Band gap and energy above the bulk computed for sheets that contain tin

For 7 sheets that contain tin, band gap and energy above the bulk were calculated with r2SCAN+rVV10 using VASP 6.6.1. The results are given below.

| crystal | form | band gap (eV) | energy above the bulk (J/m²) |
|---|---|---|---|
| PbSnS2 | 2 layers | 0.93 | 0.590 |
| Sn2SeS | 4 layers | 0.81 | 0.504 |
| GeSnTeSe | 3 layers | 0.51 | 0.456 |
| CuSn3O4 | 2 layers | 0.00 | 0.426 |
| Zr2HfSnSe8 | 2 layers | 0.43 | 0.291 |
| ZrSnS4 | single layer | 0.64 | 0.271 |
| NbSn2BiO6 | 2 layers | 2.03 | 0.267 |

The highest energy above the bulk in the table belongs to PbSnS2 (0.590 J/m²), the lowest to NbSn2BiO6 (0.267 J/m²). From these data, no systematic connection between energy above the bulk and band gap can be stated. The energy above the bulk is almost equal for ZrSnS4 (0.271 J/m²) and NbSn2BiO6 (0.267 J/m²). The band gap, however, differs clearly: 0.64 eV against 2.03 eV.